**Crystals of space group P-3m1: calculated shear modulus, volume per atom and elastic constant C12**

I calculated the shear modulus, volume per atom and elastic constant C12 of 9 crystals of space group P-3m1 with r2SCAN, using the unnamed plane-wave code, and collect the results in the table below.

```
crystal	shear modulus (GPa)	volume per atom (Å³)	C12 (GPa)
BaCd2P2	35	25.748	31.1
Ag3IBr2	11	25.695	35.9
Sn3SeS2	32	25.404	29.6
Ta2NbGe3	74	17.916	89.0
Ba3ZrSn2O9	100	14.342	93.5
Y2O3	52	13.533	148.6
YIn2N3	97	13.273	110.9
Hf2NbCN2	184	11.594	144.6
Sc5InN6	148	11.587	107.8
```

I observe a general tendency for the shear modulus to be lower in crystals whose volume per atom is larger, with some exceptions. This does not hold for BaCd2P2 and Ag3IBr2. Although BaCd2P2 has the larger volume per atom (25.748 Å³ against 25.695 Å³), its shear modulus (35 GPa) is higher than that of Ag3IBr2 (11 GPa). I find a mean volume per atom of 12.151 Å³ for the 3 crystals that contain nitrogen, and of 20.440 Å³ for the rest.